**Substitution energy, density of states near the Fermi level, change in volume per atom and distance to the site's neighbours of point defects in crystals that contain titanium**

This page collects the calculated substitution energy, density of states near the Fermi level, change in volume per atom and distance to the site's neighbours of 11 point defects in crystals that contain titanium, obtained with PBEsol in the unnamed code.

```json
[
  {"crystal": "TiNbCN", "crystal structure": "R3m", "defect": "Zr-doped, cell of 28 atoms", "substitution energy (eV)": 0.235, "DOS within 0.4 eV of the Fermi level (states/eV per atom)": 0.33, "change in volume (%)": 2.0, "mean distance to neighbours (Å)": 2.22},
  {"crystal": "Ti3C2F", "crystal structure": "P-4m2", "defect": "As-doped, cell of 24 atoms", "substitution energy (eV)": 0.420, "DOS within 0.4 eV of the Fermi level (states/eV per atom)": 0.67, "change in volume (%)": 4.2, "mean distance to neighbours (Å)": 2.45},
  {"crystal": "TiTaSi4", "crystal structure": "Amm2", "defect": "Ge-doped, cell of 30 atoms", "substitution energy (eV)": 0.459, "DOS within 0.4 eV of the Fermi level (states/eV per atom)": 0.42, "change in volume (%)": 0.6, "mean distance to neighbours (Å)": 2.64},
  {"crystal": "HfTiW2Si4", "crystal structure": "Pm", "defect": "Ge-doped, cell of 32 atoms", "substitution energy (eV)": 0.591, "DOS within 0.4 eV of the Fermi level (states/eV per atom)": 0.56, "change in volume (%)": 0.5, "mean distance to neighbours (Å)": 2.65},
  {"crystal": "Ti4TaAl2C3", "crystal structure": "R3m", "defect": "Cl-doped, cell of 40 atoms", "substitution energy (eV)": 1.080, "DOS within 0.4 eV of the Fermi level (states/eV per atom)": 0.37, "change in volume (%)": 1.1, "mean distance to neighbours (Å)": 2.27},
  {"crystal": "TiNbS4", "crystal structure": "Cmmm", "defect": "P-doped, cell of 24 atoms", "substitution energy (eV)": 1.397, "DOS within 0.4 eV of the Fermi level (states/eV per atom)": 0.41, "change in volume (%)": 0.3, "mean distance to neighbours (Å)": 2.43},
  {"crystal": "TiV3O8", "crystal structure": "Cmmm", "defect": "Cl-doped, cell of 24 atoms", "substitution energy (eV)": 2.357, "DOS within 0.4 eV of the Fermi level (states/eV per atom)": 0.43, "change in volume (%)": 4.6, "mean distance to neighbours (Å)": 2.34},
  {"crystal": "Ti2CN", "crystal structure": "Pmmn", "defect": "S-doped, cell of 32 atoms", "substitution energy (eV)": 2.373, "DOS within 0.4 eV of the Fermi level (states/eV per atom)": 0.31, "change in volume (%)": 3.5, "mean distance to neighbours (Å)": 2.30},
  {"crystal": "ZrHfTi2N4", "crystal structure": "I-4m2", "defect": "Mo-doped, cell of 32 atoms", "substitution energy (eV)": 2.917, "DOS within 0.4 eV of the Fermi level (states/eV per atom)": 0.40, "change in volume (%)": 0.1, "mean distance to neighbours (Å)": 2.23},
  {"crystal": "HfTi4N5", "crystal structure": "R-3m", "defect": "P-doped, cell of 40 atoms", "substitution energy (eV)": 3.712, "DOS within 0.4 eV of the Fermi level (states/eV per atom)": 0.39, "change in volume (%)": 2.9, "mean distance to neighbours (Å)": 2.30},
  {"crystal": "Ti2AlN", "crystal structure": "P6_3/mmc", "defect": "Bi-doped, cell of 32 atoms", "substitution energy (eV)": 5.226, "DOS within 0.4 eV of the Fermi level (states/eV per atom)": 0.46, "change in volume (%)": 4.0, "mean distance to neighbours (Å)": 2.71}
]
```

The highest density of states near the Fermi level belongs to As-doped Ti3C2F at 0.67 states/eV per atom, the lowest density of states near the Fermi level to S-doped Ti2CN at 0.31 states/eV per atom. Density of states near the Fermi level and distance to the site's neighbours mostly rise together: a higher density of states near the Fermi level usually means a larger distance to the site's neighbours. Not all crystals follow this. Mo-doped ZrHfTi2N4 has a higher density of states near the Fermi level than S-doped Ti2CN (0.40 states/eV per atom against 0.31 states/eV per atom) but a smaller distance to the site's neighbours (2.23 Å against 2.30 Å). The density of states near the Fermi level averages 0.38 states/eV per atom among the 5 crystals that contain nitrogen and 0.48 states/eV per atom among the rest. All defects are neutral. Their energies refer to atoms exchanged with the pure elements.